A table of minimum direct gap, ionisation energy and electron affinity for films with (110) faces that contain nitrogen

Using GPAW with HSE06@PBE, we obtained the minimum direct gap, ionisation energy and electron affinity of 12 films with (110) faces that contain nitrogen, listed below. The geometries used here come from earlier relaxations with PBE.

| crystal | crystal structure | film | minimum direct gap (eV) | ionisation energy (eV) | electron affinity (eV) |
|---|---|---|---|---|---|
| LiPN2(110) | I-42d | 9.7 Å | 4.6 | 7.047 | 2.64 |
| BN(110) | zinc blende | 11.5 Å | 4.5 | 7.594 | 3.64 |
| AlN(110) | zinc blende | 7.8 Å | 4.0 | 6.401 | 2.87 |
| Al2Ga3N5(110) | – | 8 Å, Al at the surface | 3.0 | 6.251 | 3.59 |
| Ge2N2O(110) | Imm2 | 5.9 Å | 3.0 | 7.320 | 4.75 |
| NbNO(110) | I4_1md | 4.2 Å | 2.6 | 6.457 | 3.82 |
| GaN(110) | zinc blende | 9.7 Å | 2.6 | 6.646 | 4.03 |
| MgHfN2(110) | I-42d | 8.6 Å | 2.4 | 4.710 | 2.34 |
| YN(110) | rock salt | 6.9 Å | 1.9 | 3.554 | 1.64 |
| GaInN2(110) | I-42d | 6.8 Å | 1.8 | 6.214 | 4.61 |
| Al2Ga2PN3(110) | Fmm2 | 7.2 Å | 1.5 | 4.914 | 3.68 |
| Al2B5N7(110) | – | 9 Å, Al at the surface | 1.4 | 3.785 | 2.39 |

Among these crystals, LiPN2(110) has the largest minimum direct gap (4.6 eV) and Al2B5N7(110) the smallest (1.4 eV). The minimum direct gap and the ionisation energy broadly rise together: where the minimum direct gap is larger, the ionisation energy is mostly higher. AlN(110) and GaN(110) go against this trend: AlN(110) has the larger minimum direct gap of the two (4.0 eV against 2.6 eV), yet its ionisation energy is lower (6.401 eV against 6.646 eV).